Crystals that contain oxygen: band gaps

The following table gives the band gaps of 13 crystals that contain oxygen. The values are results of WC calculations carried out in Elk. No relaxation was performed at this stage. The structures had already been relaxed with PBEsol. The mean atomic mass is fixed by the composition and is not an outcome of the calculations.

| crystal | structure | band gap (eV) | mean atomic mass (u) |
|---|---|---|---|
| TaO2F | P4/mmm | 1.530 | 57.99 |
| NaO | P4_2/mmc | 0.000 | 19.49 |
| NaYSO | Pmm2 | 1.915 | 39.99 |
| GaPb2SbO6 | P4/mmm | 0.655 | 70.19 |
| PbZrO3 | cubic perovskite | 2.333 | 69.28 |
| Hf2CO | R-3m | 0.000 | 96.25 |
| AgO | P4_2/mmc | 0.000 | 61.93 |
| LiCoO2 | R-3m | 1.042 | 24.47 |
| FeO | rock salt | 0.000 | 35.92 |
| HfO2 | fluorite | 3.717 | 70.16 |
| LaAlO3 | cubic perovskite | 3.467 | 42.78 |
| HfSnO4 | P-4m2 | 1.864 | 60.20 |
| Zr3TiO8 | P-43m | 3.428 | 37.46 |

Ordering the crystals by band gap does not bring the mean atomic mass into any recognisable order. Band gaps obtained with WC tend to be smaller than the measured gaps.